**Calculated maximum atomic spin moment and density of states near the Fermi level of aluminium-doped crystals**

The table that follows gathers 15 aluminium-doped crystals together with their maximum atomic spin moment and density of states near the Fermi level. The values are not measured but calculated, with r2SCAN as implemented in VASP.

| crystal | crystal structure | defect | max. spin moment of an atom (μB) | DOS within 0.4 eV of the Fermi level (states/eV per atom) |
|---|---|---|---|---|
| BeCo | CsCl type | Al-doped, cell of 32 atoms | 0.94 | 0.70 |
| Cs2CoF6 | Fm-3m | Al-doped, cell of 36 atoms | 1.05 | 0.53 |
| Co3Si | P6_3/mmc | Al-doped, cell of 24 atoms | 1.41 | 0.93 |
| Co | hcp | Al-doped, cell of 36 atoms | 1.80 | 0.86 |
| CoPt | P4/mmm | Al-doped, cell of 32 atoms | 2.21 | 0.77 |
| CrO2 | P4_2/mnm | Al-doped, cell of 24 atoms | 2.22 | 0.28 |
| Fe2B | I4/mcm | Al-doped, cell of 24 atoms | 2.55 | 0.48 |
| Fe5SiB2 | I4/mcm | Al-doped, cell of 32 atoms | 2.58 | 0.55 |
| Fe | fcc | Al-doped, cell of 27 atoms | 2.88 | 0.83 |
| GaFeCo2 | Heusler | Al-doped, cell of 32 atoms | 2.93 | 0.45 |
| FeCo2Si | Heusler | Al-doped, cell of 32 atoms | 3.12 | 0.46 |
| MnCo2Ge | Heusler | Al-doped, cell of 32 atoms | 3.23 | 0.41 |
| FeNi4Pd2Pt | P4mm | Al-doped, cell of 32 atoms | 3.28 | 0.86 |
| Mn3Sn | P6_3/mmc | Al-doped, cell of 24 atoms | 3.75 | 0.74 |
| MnPt3 | Cu3Au type | Al-doped, cell of 32 atoms | 4.04 | 0.67 |

I can see no clear relation between maximum atomic spin moment and density of states near the Fermi level in this table. The mean maximum atomic spin moment is 3.67 μB for the 3 crystals that contain manganese and 2.25 μB for all the others.